Listed below are 6 crystals that contain molybdenum with their effective electron mass, minimum direct gap and effective hole mass, as obtained from LDA calculations in PySCF 2.15.1. Lattice parameters and atomic positions come from an earlier relaxation with r2SCAN+D3(BJ). Mean atomic mass: obtained from the formula, not computed.

| crystal | structure | electron mass (mₑ) | mean atomic mass (u) | minimum direct gap (eV) | hole mass (mₑ) |
|---|---|---|---|---|---|
| WMoTe2Se2 | P-6m2 | 0.662 | 115 | 0.4 | 0.5 |
| WMoSe4 | Pmma | 0.620 | 99 | 1.2 | 0.9 |
| WMoSe4 | P-6m2 | 0.529 | 99 | 1.2 | 0.9 |
| WMoTeS3 | Cm | 0.520 | 84 | 1.2 | 1.0 |
| WMoSe2S2 | Cm | 0.539 | 84 | 1.3 | 0.8 |
| WMoSeS3 | P3m1 | 0.561 | 76 | 1.6 | 0.7 |

Of all entries, WMoTe2Se2 has the largest effective electron mass, 0.662 mₑ, and WMoTeS3 the smallest effective electron mass, 0.520 mₑ. Where the effective electron mass is larger, the effective hole mass is mostly smaller. The tendency does not hold in every case. Compare WMoSe4 (Pmma) and WMoSe2S2: the former has the larger effective electron mass (0.620 mₑ against 0.539 mₑ), but its effective hole mass is larger (0.9 mₑ against 0.8 mₑ). Averaged over the 3 crystals that contain sulfur, the effective electron mass is 0.540 mₑ. Over the others it is 0.604 mₑ. These results do not indicate whether every crystal listed can be made. Some of them exist only on paper.